VASP 6.6.1 was used with r2SCAN to calculate the net spin moments per atom of 14 crystals that contain silver. The table gives the results. Before these calculations, the structures had been relaxed with PBE+U. Mean atomic mass depends only on the formula. It is not a result of the calculations.

```
crystal	mean atomic mass (u)	net moment per atom (μB)
VAgOF4 (P2_1/c)	36	0.00
V2Ag6O7 (P2/c)	57	0.00
MnInAg2F7 (Imma)	47	0.00
V3Ag2BiO8 (P2/c)	50	0.14
NiAgPbO4 (Imma)	63	0.14
Cs2FeAgF6 (P-3m1)	54	0.17
Cr3CoAg4O8 (C2/m)	48	0.19
MnAgGeO4 (P6_222)	43	0.19
Ti2CoAgF11 (C2/m)	31	0.20
LiNiAgF4 (P4_122)	36	0.29
CrAgGe2O6 (C2/c)	40	0.30
LiMnAgF6 (P-3)	32	0.33
MnAgSi2O6 (C2/c)	31	0.40
CoAgSi2O6 (C2/c)	32	0.40
```

Where the net spin moment per atom is larger, the mean atomic mass is mostly lower. Cr3CoAg4O8 and VAgOF4 break the tendency. With 0.19 μB, the net spin moment per atom of Cr3CoAg4O8 is larger than the 0.00 μB of VAgOF4. Its mean atomic mass, 48 u, is higher than the 36 u of VAgOF4. 3 crystals in the table contain vanadium. Their mean net spin moment per atom is 0.05 μB. The others average 0.24 μB.

Some of these crystals exist only on paper. Calculations of this kind do not show which can be made.